Calculations with PBEsol+D3(BJ) in GPAW 26.7.0 were carried out for 7 crystals that contain phosphorus. The resulting formation energy, volume per atom and band gap are summarized in the table.

```
crystal      structure  formation energy (eV/atom)  volume per atom (Å³)  band gap (eV)
Al5GaAs3P3        P3m1                     -0.4074                21.182            1.2
Ga4SbAsP2         Amm2                     -0.2111                22.439            0.2
Al2GaB3P3N3      P-62m                     -0.2766                13.703            0.0
In2AsP          Pmn2_1                     -0.1446                25.848            0.2
GaAlP2           I-42d                     -0.4270                20.092            1.5
Al2BAsP2         I-4m2                     -0.1788                17.584            0.5
Ga2AsP          Pmn2_1                     -0.3014                21.216            1.2
```

- Crystals with a higher formation energy tend to have a smaller band gap.
- The tendency does not hold for Al2BAsP2 and Al2GaB3P3N3. With a formation energy of -0.1788 eV/atom, Al2BAsP2 exceeds Al2GaB3P3N3 (-0.2766 eV/atom), but its band gap, 0.5 eV, is larger than that of Al2GaB3P3N3, 0.0 eV.
- The formation energy is highest for In2AsP (-0.1446 eV/atom) and lowest for GaAlP2 (-0.4270 eV/atom).
- For the remaining crystals the mean formation energy is -0.2190 eV/atom, whereas for the 4 crystals that contain aluminium it is -0.3225 eV/atom.

Band gaps calculated with PBEsol+D3(BJ) are usually smaller than measured ones. Whether all of these crystals can be made is not shown by calculations of this kind, and several exist only on paper.